For each of 20 crystals that contain iron, the table gives Poisson's ratio, transverse speed of sound, formation energy and mean nearest-neighbour distance. Values are results of PET-OMat-S calculations carried out with UPET 0.3.1.

```
crystal	Poisson's ratio	transverse speed of sound (km/s)	formation energy (eV/atom)	mean nearest-neighbour distance (Å)
ZrFePd (Imma)	0.331	2.445	-0.36	2.6900
MnFe2Co (R-3m)	0.126	3.236	0.07	2.4506
MnFeCo2 (P4/mmm)	0.262	3.335	-0.06	2.4779
AlFe2Re (Heusler)	0.373	2.421	-0.11	2.5222
Fe2CoPd (Cmmm)	0.363	2.378	0.01	2.4687
Fe2CoPt (Pmm2)	0.285	2.398	-0.10	2.5846
MnFeNiPt (Cmmm)	-0.002	2.885	-0.14	2.4525
NbFeBi (half-Heusler)	0.322	2.512	0.08	2.6380
MnFeNi5Pt (Immm)	0.280	2.966	-0.16	2.5128
FeCo2Pd2 (C2/m)	0.344	2.405	0.02	2.4995
Mn4FeRh7Si4 (P-43m)	0.367	2.630	-0.55	2.5420
Mn2Zn4FePt (Pmmm)	0.301	2.404	-0.13	2.6569
ZrFe6Si6 (P6/mmm)	0.286	3.852	-0.50	2.4121
Mn2FePt (Pmmm)	0.192	3.230	-0.09	2.3909
Fe2CoPb (F-43m)	0.328	2.015	0.37	2.6397
Mn4Fe3CoPt4 (Pmm2)	0.263	2.608	-0.12	2.6095
GaFe2N3 (Imm2)	0.344	3.245	-0.07	1.8613
Fe6CoPt (R-3m)	0.295	2.828	-0.06	2.4453
Fe3Co4Pd (Pm)	0.345	2.642	0.03	2.4381
MnFe3Co2Ni6 (Pm)	0.312	2.919	-0.03	2.4729
```

Of the crystals listed, ZrFe6Si6 has the highest transverse speed of sound, at 3.852 km/s, and Fe2CoPb the lowest, at 2.015 km/s. In general, the mean nearest-neighbour distance is smaller where the transverse speed of sound is higher. The relation is a tendency, not a rule. Mn4Fe3CoPt4 and Fe2CoPd do not follow this tendency. Mn4Fe3CoPt4 has the higher transverse speed of sound (2.608 km/s against 2.378 km/s), but its mean nearest-neighbour distance (2.6095 Å) is larger than that of Fe2CoPd (2.4687 Å). A further exception is MnFeCo2. Its transverse speed of sound is higher than that of Fe3Co4Pd (3.335 km/s against 2.642 km/s), yet its mean nearest-neighbour distance is larger (2.4779 Å against 2.4381 Å). A similar transverse speed of sound does not imply a similar mean nearest-neighbour distance: Mn2FePt and GaFe2N3 have transverse speeds of sound of 3.230 km/s and 3.245 km/s, but mean nearest-neighbour distances of 2.3909 Å and 1.8613 Å.

Whether each of these crystals can be synthesised is not shown by calculations of this kind, and some are known only on paper.